Calculated density and mean nearest-neighbour distance of crystals of three elements

For 13 crystals of three elements, the density and mean nearest-neighbour distance were calculated with LDA using VASP. The results are tabulated below. The mean atomic mass in the table was not a calculated result but followed from the formula.

| crystal | structure | mean atomic mass (u) | density (g/cm³) | mean nearest-neighbour distance (Å) |
|---|---|---|---|---|
| Hf2CN | P4/mmm | 96 | 13.8 | 2.26 |
| Lu4PdGe8 | Pmm2 | 107 | 9.5 | 2.65 |
| HfTaSi4 | F222 | 79 | 8.8 | 2.56 |
| HfTi3Ge2 | I4mm | 78 | 8.0 | 2.64 |
| PbSnS2 | P4/mmm | 98 | 6.7 | 2.89 |
| Nb2Al3Ni | P6_3/mmc | 54 | 6.3 | 2.53 |
| LaCuSi | P6_3/mmc | 77 | 6.3 | 2.65 |
| SiGe3Sn | R3m | 73 | 5.1 | 2.45 |
| GaAlSb2 | R3m | 85 | 5.0 | 2.63 |
| Sc2AlAg | Heusler | 56 | 5.0 | 2.90 |
| LaAlSi | I4_1md | 65 | 4.9 | 2.69 |
| Ga4SbP3 | Amm2 | 62 | 4.8 | 2.37 |
| Si14SnPb | P-42m | 45 | 3.5 | 2.39 |

Crystals with a higher mean atomic mass mostly had a higher density as well. GaAlSb2 and Nb2Al3Ni went against this tendency. GaAlSb2 had the higher mean atomic mass (85 u against 54 u), yet its density (5.0 g/cm³) was lower than that of Nb2Al3Ni (6.3 g/cm³). The volume per atom was 28.308 Å³ for GaAlSb2 and 14.293 Å³ for Nb2Al3Ni. Because density equals the mean atomic mass divided by the volume per atom, this difference made GaAlSb2 the less dense crystal despite its heavier atoms.

The densities here were likely slightly high, since LDA usually underestimates volumes a little.